# Point defects in crystals that contain copper compared by maximum shift of a host atom and outward shift of the neighbours

These 10 point defects in crystals that contain copper are listed with their maximum shift of a host atom and outward shift of the neighbours, which we calculated with PET-OMAD-S in UPET 0.3.1.

```
crystal      crystal structure                                                                                       defect  max. shift of a host atom (Å)  mean outward shift of neighbours (Å)
YAl8Cu4                 I4/mmm                                            Y-on-Al antisite (14-fold site), cell of 26 atoms                            0.1                                  0.06
Be4AlCu                   Imm2  Cu-on-Be antisite (12-fold site), −4.5% biaxial strain in the (110) plane, cell of 36 atoms                            0.1                                  0.04
Zr2CuSb3                 P-4m2                                                                 Cu vacancy, cell of 23 atoms                            0.0                                  0.03
Cu8Ag3AuSn4                 Cm                      Au-on-Ag antisite (next to 2 Ag, 1 Au, 5 Cu and 4 Sn), cell of 32 atoms                            0.0                                  0.01
Al2CuRu                   Amm2                                  Cu-on-Al antisite (next to 6 Cu and 2 Ru), cell of 24 atoms                            0.1                                 -0.01
Cu3Ag               Cu3Au type                                                                 Cu vacancy, cell of 31 atoms                            0.1                                 -0.02
Al3CuAg2                  P3m1                                  Cu-on-Al antisite (next to 3 Ag and 9 Al), cell of 24 atoms                            0.0                                 -0.02
Cu                         fcc                                                                 Cu vacancy, cell of 26 atoms                            0.0                                 -0.02
Cu4IBr3                  P-43m                                                                 Cu vacancy, cell of 31 atoms                            0.2                                 -0.05
CuTe                         –                                                          Cu vacancy, sheet, cell of 31 atoms                            0.1                                 -0.08
```

The Y-on-Al antisite in YAl8Cu4 has the largest outward shift of the neighbours in the table, 0.06 Å, while the Cu vacancy in CuTe has the smallest, -0.08 Å. Sorting by outward shift of the neighbours does not put the maximum shift of a host atom in any recognisable order.